The table lists the minimum direct gaps of 9 crystals of space group R-3m that contain nitrogen, calculated with mBJ in VASP 6.6.1. The crystal structures were relaxed beforehand with a different method, r2SCAN. The mean atomic mass is not a calculated result but follows from the formula.

| crystal | mean atomic mass (u) | minimum direct gap (eV) |
|---|---|---|
| LiN3 | 12 | 5.106 |
| NaN3 | 16 | 5.715 |
| KN3 | 20 | 5.976 |
| Si5GeN8 | 23 | 3.809 |
| HfSi5N8 | 31 | 3.147 |
| Si5PbN8 | 33 | 2.087 |
| Y2ScGaN4 | 44 | 2.251 |
| TaCuN2 | 68 | 0.861 |
| TaAgN2 | 79 | 1.737 |

Most crystals with a higher mean atomic mass show a smaller minimum direct gap, although the pattern is not strict. KN3 has a higher mean atomic mass than LiN3 (20 u against 12 u), yet its minimum direct gap is larger: 5.976 eV against 5.106 eV. In the series LiN3 5.106 eV, NaN3 5.715 eV, KN3 5.976 eV, one element moves down its group, and the minimum direct gap rises at each step. The largest minimum direct gap in the table belongs to KN3 (5.976 eV), the smallest to TaCuN2 (0.861 eV).